## Calculated formation energy and volume per atom for crystals that contain boron

The formation energy and volume per atom given here for 8 crystals that contain boron were obtained by calculation, using PBEsol as implemented in the unnamed plane-wave code.

```
crystal     structure  formation energy (eV/atom)  volume per atom (Å³)
Ga4B3Sb7          R3m                      0.2508                 23.71
In2B3Sb5          R3m                      0.3874                 23.12
Al2InB3As6         Cm                      0.0968                 18.80
Ga3BP3N            Cm                     -0.2086                 15.65
Cd3BN3         P4/mmm                      0.1670                 13.18
B5As2P2N          R3m                     -0.1051                 11.25
ZrTi3B8        P6/mmm                     -1.0857                  8.84
VCoB2           I-4m2                     -0.6618                  8.23
```

The highest formation energy in the table belongs to In2B3Sb5, at 0.3874 eV/atom. The lowest belongs to ZrTi3B8, at -1.0857 eV/atom. Looking at the formation energy and the volume per atom side by side, the two tend to rise together. In2B3Sb5 and Ga4B3Sb7 go against this tendency. The formation energy of In2B3Sb5 (0.3874 eV/atom) is higher than that of Ga4B3Sb7 (0.2508 eV/atom), yet its volume per atom (23.12 Å³) is smaller than the volume per atom of Ga4B3Sb7 (23.71 Å³).

Calculations of this kind do not show whether all of these crystals can be made, and some of them exist only on paper.